Calculated values of the elastic constant C33 and bulk modulus are reported here for 14 crystals of four elements. All calculations used PET-MAD-S 1.6 as implemented in UPET 0.3.1.

```
crystal             C33 (GPa)  bulk modulus (GPa)
K2Be2SbAs (P-6m2)          57               36.93
Be2SiSnAs4 (I-4)          118               70.02
NbVCO (P3m1)              507              252.86
ScZn2Te3F (P-6m2)         117               68.50
BaZnPdSb2 (P4/nmm)         83               59.22
Ge4Sn2Pb3C (R3m)           98               53.23
Al3B3Sb5P (P3m1)          177               72.50
Cs2TiWCl6 (P-3m1)          75               23.15
La2CuPdSb4 (P-4m2)         86               63.78
Ge2SnTe2Se (P3m1)          26               28.06
NaSr2AsI2 (P-6m2)          56               25.60
Si4GeSnN8 (R3m)           609              260.29
La2BrNF2 (P-6m2)           99               74.90
In2CuPS2 (I-4m2)           84               68.17
```

In terms of bulk modulus, Si4GeSnN8 (260.29 GPa) and Cs2TiWCl6 (23.15 GPa) mark the two ends of the range. A higher bulk modulus is, for the most part, accompanied by a higher elastic constant C33. The tendency does not hold for Ge2SnTe2Se and Cs2TiWCl6. Although Ge2SnTe2Se has a higher bulk modulus (28.06 GPa, against 23.15 GPa for Cs2TiWCl6), its elastic constant C33 of 26 GPa is lower than the 75 GPa of Cs2TiWCl6.